**Crystals that contain palladium compared by density of states near the Fermi level, maximum atomic spin moment and Fermi velocity**

Below are calculated values of density of states near the Fermi level, maximum atomic spin moment and Fermi velocity for 10 crystals that contain palladium. The calculations used LDA in SIESTA. PBEsol was used for the preceding structure relaxation. The column of mean atomic mass comes from the formula, not from the calculations.

| crystal | DOS within 0.2 eV of the Fermi level (states/eV per atom) | max. spin moment of an atom (μB) | mean Fermi velocity (×10⁵ m/s) | mean atomic mass (u) |
|---|---|---|---|---|
| FePd (CsCl type) | 1.6 | 2.993 | 2.66 | 81.1 |
| VPd3 (I4/mmm) | 0.8 | 0.234 | 2.90 | 92.6 |
| Ni2PdPt (Cmmm) | 1.7 | 0.703 | 2.52 | 104.7 |
| Ni3Pd (Cmmm) | 1.7 | 0.715 | 2.39 | 70.6 |
| MnFeNiPd (P4mm) | 0.8 | 3.443 | 3.18 | 69.0 |
| Fe2CoPd (Pmmm) | 1.1 | 2.665 | 2.75 | 69.3 |
| NiPd (C2/m) | 1.6 | 0.776 | 2.30 | 82.6 |
| NiPd (CsCl type) | 1.7 | 0.546 | 2.66 | 82.6 |
| Ni2PdPt (I-4m2) | 1.6 | 0.725 | 2.46 | 104.7 |
| Co3Pd (Imm2) | 0.9 | 1.687 | 3.23 | 70.8 |

Of all entries, MnFeNiPd shows the largest maximum atomic spin moment (3.443 μB). The smallest maximum atomic spin moment belongs to VPd3 (0.234 μB). The mean atomic mass tends to fall as the maximum atomic spin moment rises. Some crystals do not follow this. Ni2PdPt (I-4m2) has a larger maximum atomic spin moment than NiPd (CsCl type), at 0.725 μB against 0.546 μB. Yet its mean atomic mass is higher, at 104.7 u against 82.6 u. FePd and Ni3Pd form a further exception. FePd has the larger maximum atomic spin moment, 2.993 μB against 0.715 μB, yet its mean atomic mass is higher, 81.1 u against 70.6 u. The maximum atomic spin moment hardly separates Ni3Pd (0.715 μB) from Ni2PdPt (I-4m2) (0.725 μB). The mean atomic mass does, with 70.6 u against 104.7 u.